Listed here are 6 single layers together with their electron affinity, minimum direct gap and ionisation energy. The values come from HSE06@PBE calculations run in GPAW. Structural relaxation was done beforehand, with LDA.

```
crystal   electron affinity (eV)  minimum direct gap (eV)  ionisation energy (eV)
ZnCd3Br8                    3.10                     4.69                   7.788
ZnCd3Cl8                    3.07                     5.64                   8.710
SnSe                        3.17                     0.97                   4.145
ZrS2                        4.83                     2.86                   6.881
ZnCd3I8                     3.44                     3.23                   6.638
ZnCd3F8                     4.20                     6.24                  10.410
```

On the whole, the ionisation energy and the minimum direct gap rise together: a higher ionisation energy mostly goes with a larger minimum direct gap. Compare ZrS2 with ZnCd3I8: the ionisation energy is 6.881 eV for ZrS2 and 6.638 eV for ZnCd3I8, so ZrS2 has the higher ionisation energy. Its minimum direct gap, however, is smaller, 2.86 eV against 3.23 eV. The largest minimum direct gap in the table belongs to ZnCd3F8, at 6.24 eV, and the smallest to SnSe, at 0.97 eV.